The table below lists the change in volume per atom and distance to the site's neighbours of 12 point defects in crystals that contain tungsten, all calculated with PET-OMat-S in UPET.

```
crystal   crystal structure                      defect  change in volume (%)  mean distance to neighbours (Å)
TaW3Si8                Cmmm  Sn-doped, cell of 36 atoms                 1.859                           2.7333
W3Si5Ge                Fmm2  Zr-doped, cell of 27 atoms                 2.072                           2.7069
W4Si5Ge3               Amm2                      20% Al                 1.224                           2.6863
W3Si4Ge2             I4/mmm                      10% Al                -0.087                           2.6778
TiWSi2                P-6m2  Mo-doped, cell of 36 atoms                 0.043                           2.5548
W2C                   P-31m   S-doped, cell of 27 atoms                 3.389                           2.3326
Ir3WO8                 Immm  Bi-doped, cell of 24 atoms                 4.865                           2.2521
WMoN                 I4_1md                       25% B                 2.600                           2.1457
WB                 I4_1/amd                     12.5% P                 4.141                           2.0987
WSiC2                  P3m1   B-doped, cell of 32 atoms                 1.073                           2.0462
WP2                  Cmc2_1                     12.5% C                -5.099                           1.8760
WMoO6                  P4mm   N-doped, cell of 32 atoms                 0.529                           1.8306
```

The change in volume per atom runs from -5.099 % for WP2 with 12.5% C up to 4.865 % for Bi-doped Ir3WO8. Within this table, knowing the change in volume per atom doesn't help much in guessing the distance to the site's neighbours.